# Crystals that contain tellurium: calculated transverse speed of sound, bulk modulus and shear modulus

This memo covers 17 crystals that contain tellurium. For each one the table gives the transverse speed of sound, bulk modulus and shear modulus, calculated with PET-OMAD-S in UPET.

| crystal | structure | transverse speed of sound (km/s) | bulk modulus (GPa) | shear modulus (GPa) |
|---|---|---|---|---|
| HgCdTe2 | P3m1 | 1.3 | 39.53 | 11.69 |
| Hg4TeS3 | P-43m | 1.3 | 52.29 | 13.99 |
| Mg2Hg2Te3Se | Fmm2 | 1.3 | 38.98 | 10.70 |
| Cd3HgTe4 | P-4m2 | 1.4 | 40.07 | 12.48 |
| MgCdTe2 | R3m | 1.5 | 38.00 | 11.12 |
| Mg2ZnCd2HgTe6 | P1 | 1.5 | 39.24 | 13.11 |
| Cd6TeSe5 | R3 | 1.6 | 48.44 | 13.90 |
| Cd5TeSe4 | I-4m2 | 1.6 | 48.92 | 14.38 |
| GaInAg2Te4 | I-4 | 1.7 | 43.48 | 16.52 |
| K8Te3Se | Pm-3m | 1.7 | 14.82 | 7.32 |
| GeSn2Te4 | C2/m | 1.8 | 40.82 | 22.04 |
| Sn4TeSe2S | C2/m | 1.9 | 49.95 | 23.23 |
| NaLiTe | P4/nmm | 2.0 | 23.67 | 14.52 |
| B2Te5 | I4/m | 2.1 | 29.91 | 27.56 |
| Zn4Te3O | P-43m | 2.2 | 62.42 | 28.25 |
| Zn4TeSeS2 | Pm | 2.3 | 62.98 | 27.36 |
| IrSbTe | P2_13 | 2.6 | 126.84 | 75.76 |

Sorting the table by shear modulus puts most crystals in a similar order by transverse speed of sound, so a higher shear modulus usually means a higher transverse speed of sound. Not every crystal fits. Compared with K8Te3Se, Hg4TeS3 has a higher shear modulus (13.99 GPa versus 7.32 GPa) but a lower transverse speed of sound (1.3 km/s versus 1.7 km/s). I split the table into the 5 crystals that contain mercury and the remainder. The mean transverse speed of sound is 1.4 km/s in the first group and 1.9 km/s in the second.